### Table of density of states near the Fermi level and distance to the site's neighbours for point defects in crystals that contain zinc

The table below lists density of states near the Fermi level and distance to the site's neighbours for 17 point defects in crystals that contain zinc, calculated with PBEsol in the unnamed plane-wave code.

| crystal | crystal structure | defect | DOS within 0.4 eV of the Fermi level (states/eV per atom) | mean distance to neighbours (Å) |
|---|---|---|---|---|
| ZnCuS2 | P3m1 | 25% P, +2% biaxial strain in the (0001) plane | 0.66 | 2.3289 |
| BaZn2P2 | I4/mmm | 10% Ga | 0.13 | 2.4211 |
| ZnCu7 | P2/m | Fe-doped, cell of 32 atoms | 0.37 | 2.5413 |
| ZnCu | R-3m | Ga-doped, cell of 32 atoms | 0.26 | 2.6084 |
| Zn6Ni5Au | Pmmm | Pd-doped, cell of 24 atoms | 0.34 | 2.6098 |
| Zn3Pt3Ge2 | Pm | 8.33% Mg | 0.32 | 2.6934 |
| ZnAlCu12Bi2 | P-6m2 | 16.7% Pb | 0.30 | 2.7083 |
| Zn5Au | P-62m | 3.33% Al | 0.22 | 2.7450 |
| Th2Zn | I4/mcm | 12.5% Cd | 1.13 | 2.7778 |
| ZnGaAu | P-62m | In-doped, cell of 27 atoms | 0.32 | 2.7835 |
| ZnAgPt2 | Pmmm | Mg-doped, +1% biaxial strain in the (100) plane, cell of 32 atoms | 0.36 | 2.7907 |
| ZnCdO2 | R-3m | 25% Cl | 0.09 | 2.7953 |
| BaZnPdSb2 | P4/nmm | Bi-doped, cell of 30 atoms | 0.30 | 2.7970 |
| HfZn2 | cubic Laves | W-doped, cell of 24 atoms | 0.86 | 2.9686 |
| ZrZn4Sb2As2 | P4/mmm | Bi-doped, cell of 36 atoms | 0.26 | 3.0352 |
| Zn3CdAg3Sn | Pmm2 | Ga-doped, cell of 32 atoms | 0.29 | 3.0933 |
| BaMg2Zn2Si3 | P-4m2 | Hf-doped, cell of 32 atoms | 0.27 | 3.2703 |

Th2Zn with 12.5% Cd has the highest density of states near the Fermi level here, at 1.13 states/eV per atom, and ZnCdO2 with 25% Cl the lowest, at 0.09 states/eV per atom. Distance to the site's neighbours and density of states near the Fermi level do not appear to be connected in any clear way here. Zn5Au with 3.33% Al and Th2Zn with 12.5% Cd have nearly the same distance to the site's neighbours (2.7450 Å and 2.7778 Å), but their densities of states near the Fermi level differ clearly, 0.22 states/eV per atom against 1.13 states/eV per atom.